## Table of density, elastic constant C33 and elastic constant C13 for crystals of space group P-3m1

For 10 crystals of space group P-3m1, the density, elastic constant C33 and elastic constant C13 were calculated with MACE-MPA-0 using MACE 0.3.16. The values are given below.

| crystal | density (g/cm³) | C33 (GPa) | C13 (GPa) |
|---|---|---|---|
| CsAu3Se2 | 7.2 | 5.9 | 6 |
| MgCdTe2 | 5.8 | 81.0 | 34 |
| Ge3SeS2 | 4.7 | 91.6 | 54 |
| Au2PdSn3 | 10.4 | 136.7 | 57 |
| Al6NiAg3 | 5.3 | 142.1 | 56 |
| TiCdAg2O4 | 6.5 | 254.4 | 84 |
| AlGaHg2O4 | 8.8 | 271.0 | 40 |
| TaNb2Ru9 | 11.7 | 431.3 | 166 |
| Zr3HfW2N6 | 10.8 | 469.6 | 207 |
| TaNb2C3 | 9.8 | 554.1 | 245 |

The lowest elastic constant C13 is obtained for CsAu3Se2 (6 GPa) and the highest elastic constant C13 for TaNb2C3 (245 GPa). Elastic constant C33 and elastic constant C13 follow each other loosely: the crystals with a higher elastic constant C33 are mostly those with a higher elastic constant C13. Exceptions exist, such as AlGaHg2O4 compared with Au2PdSn3. The elastic constant C33 of AlGaHg2O4 (271.0 GPa) is higher than that of Au2PdSn3 (136.7 GPa), but its elastic constant C13 (40 GPa) is lower than 57 GPa.